The table lists Fermi velocity and bulk modulus for 11 elemental crystals, calculated with SCAN in VASP 6.6.1.

| crystal | structure | mean Fermi velocity (×10⁵ m/s) | bulk modulus (GPa) |
|---|---|---|---|
| Ni | fcc | 3.61 | 253 |
| V | bcc | 4.11 | 201 |
| Pt | fcc | 4.76 | 295 |
| Zr | fcc | 5.00 | 89 |
| Ta | bcc | 6.39 | 212 |
| Mo | bcc | 8.53 | 272 |
| Cu | fcc | 11.46 | 169 |
| Au | fcc | 13.91 | 168 |
| Ag | bcc | 14.34 | 119 |
| Ag | fcc | 14.75 | 112 |
| Ge | Pm-3m | 14.98 | 79 |

The Fermi velocity tends to fall as the bulk modulus rises, with some exceptions. Not every pair follows this. For Mo the bulk modulus is 272 GPa, for V it is 201 GPa, yet the Fermi velocity of Mo, at 8.53 ×10⁵ m/s, is higher than the 4.11 ×10⁵ m/s of V. The Fermi velocity ranges from 3.61 ×10⁵ m/s for Ni to 14.98 ×10⁵ m/s for Ge.